**Computed mean nearest-neighbour distance, density and density of states near the Fermi level of selected crystals that contain sulfur**

For 9 crystals that contain sulfur, the mean nearest-neighbour distance, density and density of states near the Fermi level were calculated with PBE+D3(BJ) using GPAW 26.7.0, and the results are given below. The mean atomic mass was not calculated with the method above. It follows from the chemical formula. Not all of these crystals are known to be makeable, since some exist only on paper, and calculations of this kind do not settle the question.

| crystal | structure | mean nearest-neighbour distance (Å) | mean atomic mass (u) | density (g/cm³) | DOS within 0.2 eV of the Fermi level (states/eV per atom) |
|---|---|---|---|---|---|
| LiMo3S6 | P-3m1 | 2.4263 | 48.72 | 5.10 | 0.562 |
| NbWMoS6 | Cm | 2.4097 | 62.78 | 5.97 | 0.336 |
| TiMo2SeS5 | P3m1 | 2.4199 | 53.23 | 4.99 | 0.199 |
| MoSnSe2S2 | P3m1 | 2.5520 | 72.79 | 5.84 | 0.243 |
| ZrTaS4 | P2/m | 2.4833 | 66.74 | 5.57 | 0.344 |
| TaSbH2S6 | R3 | 2.0068 | 49.71 | 4.71 | 0.245 |
| NbWSe2S2 | P3m1 | 2.4774 | 83.13 | 7.21 | 0.460 |
| NbMoS4 | Pm | 2.4159 | 52.85 | 4.98 | 0.478 |
| WS3 | ReO3 type | 2.3253 | 70.00 | 4.62 | 0.633 |

Crystals with a higher density mostly have a larger mean nearest-neighbour distance as well. Compared with LiMo3S6, NbWMoS6 has a higher density (5.97 g/cm³ against 5.10 g/cm³) but a smaller mean nearest-neighbour distance (2.4097 Å against 2.4263 Å), which runs against the trend. Among these crystals, the mean nearest-neighbour distance is largest for MoSnSe2S2 (2.5520 Å) and smallest for TaSbH2S6 (2.0068 Å).